# Overview of bulk modulus and lattice parameter a in crystals with the antifluorite structure

This table collects calculated bulk modulus and lattice parameter a for 12 crystals with the antifluorite structure. The calculations used LDA and were carried out in GPAW 26.7.0.

\begin{tabular}{lrr}
\hline
crystal & bulk modulus (GPa) & a (Å) \\
\hline
Na2Se & 29 & 6.6503 \\
Co2P & 265 & 5.0688 \\
Cu2Ge & 130 & 5.5356 \\
K2O & 38 & 6.1821 \\
Li2Se & 39 & 5.8773 \\
Mg2Ge & 56 & 6.2899 \\
K2Te & 17 & 7.9218 \\
K2Se & 21 & 7.4341 \\
Be2Ge & 103 & 5.2988 \\
Al2Pt & 145 & 5.8585 \\
Cu2Se & 110 & 5.6645 \\
Ga2Pd & 123 & 5.8391 \\
\hline
\end{tabular}

There is an inverse tendency: where the bulk modulus is higher, the lattice parameter a is usually smaller. The tendency does not hold for Al2Pt and Be2Ge. Although Al2Pt has a higher bulk modulus (145 GPa against 103 GPa), its lattice parameter a is larger (5.8585 Å against 5.2988 Å). The largest and smallest values of bulk modulus are found for Co2P (265 GPa) and K2Te (17 GPa) respectively. For Li2Se 39 GPa, Na2Se 29 GPa, K2Se 21 GPa, where only one element changes down a group, each step gives a smaller value of bulk modulus.